Using VASP with PBE, the volume per atom and net spin moment per atom were calculated for 17 crystals that contain chromium, and the results are collected in the table below. The mean atomic mass is included for comparison. It is found from the formula rather than from the calculations.

| crystal | mean atomic mass (u) | volume per atom (Å³) | net moment per atom (μB) |
|---|---|---|---|
| CrFe3P2 (Pm) | 47 | 11.07 | 0.15 |
| Cr3PC (Cmcm) | 40 | 10.57 | 0.00 |
| Cr12B3As2P4 (Pm) | 44 | 11.67 | 0.40 |
| Cr3Ga2C (P4_132) | 51 | 11.59 | 0.56 |
| NbCr2Rh3 (Pmma) | 84 | 14.35 | 0.00 |
| LiCr3Fe3P4 (P-6m2) | 41 | 11.84 | 0.54 |
| Y3Cr2Si3 (Cmcm) | 57 | 19.63 | 0.59 |
| LaZn4Cr (P-62m) | 75 | 19.06 | 0.60 |
| Ti2CrCo3 (P6_3/mmc) | 54 | 12.44 | 0.00 |
| CaCr4Au (P2_1/m) | 74 | 16.38 | 0.00 |
| ZrMnCrOs (I-4m2) | 97 | 14.73 | 0.00 |
| CrAlNi (Amm2) | 46 | 13.17 | 0.03 |
| CrH2 (fluorite) | 18 | 5.77 | 0.30 |
| YCr4Fe8 (I4/mmm) | 57 | 12.44 | 0.80 |
| LaCr12C6 (R-3m) | 44 | 10.51 | 0.00 |
| CrRh3Sn2Pb3 (Fmmm) | 136 | 21.14 | 0.36 |
| Cr2Fe6P3 (Pmmn) | 48 | 11.23 | 0.39 |

If the table is split, the 4 crystals that contain iron give a mean net spin moment per atom of 0.47 μB, and the remaining crystals give 0.22 μB. No clear tendency links the volume per atom to the net spin moment per atom in these results.